### Computed Fermi velocity and density of states near the Fermi level in crystals of space group P4/nmm

For 11 crystals of space group P4/nmm, we collect here the Fermi velocity and density of states near the Fermi level as obtained from PBEsol calculations carried out in FLEUR. Before these calculations, the crystal structures had been relaxed with r2SCAN.

```
crystal	mean Fermi velocity (×10⁵ m/s)	DOS within 0.2 eV of the Fermi level (states/eV per atom)
ZrAg	4.833	0.58
RuW	3.983	1.15
TiAu	3.957	0.53
PdSi	7.258	0.25
TaAu	2.859	1.02
TaRh	3.373	0.85
TiAl	2.480	0.96
TaAg	4.181	0.82
TaNi	4.320	0.55
TiCu	3.834	0.62
TaPd	4.480	0.55
```

The density of states near the Fermi level ranges from 0.25 states/eV per atom for PdSi to 1.15 states/eV per atom for RuW. The density of states near the Fermi level and the Fermi velocity broadly move in opposite directions: where the density of states near the Fermi level is higher, the Fermi velocity is usually lower. Not every pair follows this pattern. Although ZrAg has a higher density of states near the Fermi level than TiAu, 0.58 states/eV per atom versus 0.53 states/eV per atom, its Fermi velocity of 4.833 ×10⁵ m/s is higher than that of TiAu, which is 3.957 ×10⁵ m/s.